Each of the 9 crystals that contain yttrium in the table was calculated with r2SCAN in VASP, and the columns give the Fermi velocity and density of states near the Fermi level that came out. Before these calculations, the structures had already been relaxed with PBE.

```
crystal,structure,mean Fermi velocity (×10⁵ m/s),DOS within 0.2 eV of the Fermi level (states/eV per atom)
PrY,R-3m,1.30,3.134
YNbZnNi,Pm,2.04,0.945
LaY,NiAs type,2.82,1.377
YPdGe,half-Heusler,3.00,1.011
YMg,CsCl type,3.55,1.137
YIrC2,Amm2,4.14,0.223
YSi,rock salt,5.84,0.836
YCu,CsCl type,6.22,0.559
YZrS2,R-3m,7.51,0.452
```

Crystals with a higher density of states near the Fermi level tend to have a lower Fermi velocity, though this is not a strict rule. The tendency does not hold for YMg and YNbZnNi. The density of states near the Fermi level of YMg is higher, 1.137 states/eV per atom compared with 0.945 states/eV per atom, but its Fermi velocity, 3.55 ×10⁵ m/s, is higher than that of YNbZnNi, 2.04 ×10⁵ m/s. YCu and YIrC2 do not follow the tendency either. With 0.559 states/eV per atom for YCu and 0.223 states/eV per atom for YIrC2, the density of states near the Fermi level is higher for YCu, while the Fermi velocity is higher for YCu, at 6.22 ×10⁵ m/s against 4.14 ×10⁵ m/s. The highest density of states near the Fermi level belongs to PrY (3.134 states/eV per atom), the lowest density of states near the Fermi level to YIrC2 (0.223 states/eV per atom).